## Table of minimum direct gap, density, effective hole mass and volume per atom for crystals that contain tellurium

The table below holds the minimum direct gap, density, effective hole mass and volume per atom of 9 crystals that contain tellurium. All values were calculated with PBEsol in the unnamed code.

```
crystal      structure  minimum direct gap (eV)  density (g/cm³)  hole mass (mₑ)  volume per atom (Å³)
La2BeAs2Te       P-6m2                      1.4             4.76             0.5                32.773
LiAlTe2          I-42d                      2.2             4.07             0.4                29.457
KAgTe           P4/nmm                      0.7             5.19             0.3                29.255
Sc2Ag2TeSe3       Fmm2                      1.2             4.98             0.8                27.930
Zn6TeS5             C2                      1.6             4.59             0.3                20.496
RuTeSe          Pmn2_1                      1.1             8.42             0.5                20.221
ZnTe2O5           Pbcn                      2.3             5.75             0.7                14.461
Cu2Ag2TeO6        C2/m                      0.7             6.18             2.2                13.834
MgTeH2O5          C2/c                      2.5             3.65             2.7                11.813
```

As a tendency, crystals whose minimum direct gap is larger have a lower density. An exception is ZnTe2O5: its minimum direct gap is larger than that of La2BeAs2Te (2.3 eV against 1.4 eV), yet its density is higher (5.75 g/cm³ against 4.76 g/cm³).